The table below lists formation energy, volume per atom and band gap for 11 crystals that contain scandium. These are calculated values, obtained with HSE06 using VASP 6.6.1.

| crystal | formation energy (eV/atom) | volume per atom (Å³) | band gap (eV) |
|---|---|---|---|
| ScGaAg2S4 (I-42m) | -0.928 | 23.036 | 2.54 |
| Sc2GaInN4 (P2/m) | -0.970 | 11.189 | 2.79 |
| Sc4ZnAs4S (R3m) | -1.037 | 26.833 | 2.07 |
| Li2ScInS4 (P222_1) | -1.408 | 22.856 | 3.84 |
| Sc3Al4GaN8 (Cm) | -1.458 | 11.881 | 4.47 |
| Ba2ScRuO6 (Fm-3m) | -2.631 | 13.375 | 1.90 |
| Sc2CdO4 (R3m) | -2.893 | 13.378 | 3.73 |
| Ba2ScTaO6 (Fm-3m) | -3.364 | 13.922 | 4.67 |
| MgSc2O4 (R3m) | -3.401 | 12.185 | 4.60 |
| ScAlO3 (R3c) | -3.435 | 9.780 | 6.68 |
| LaY2Sc3O9 (Cm) | -3.629 | 12.875 | 4.91 |

Crystals with a larger band gap tend to have a lower formation energy, though this is a tendency rather than a strict rule. The trend does not hold everywhere. Sc2GaInN4 has a larger band gap than Ba2ScRuO6 (2.79 eV vs. 1.90 eV), and still its formation energy (-0.970 eV/atom) is higher than that of Ba2ScRuO6 (-2.631 eV/atom). Sc2CdO4 and Sc3Al4GaN8 break the pattern as well. Although Sc3Al4GaN8 has the larger band gap (4.47 eV, compared with 3.73 eV for Sc2CdO4), its formation energy of -1.458 eV/atom is higher than the -2.893 eV/atom of Sc2CdO4. Of all the entries, ScAlO3 comes out with the largest band gap (6.68 eV) and Ba2ScRuO6 with the smallest (1.90 eV). The mean band gap is 2.82 eV for the 3 crystals that contain sulfur and 4.22 eV for all the others.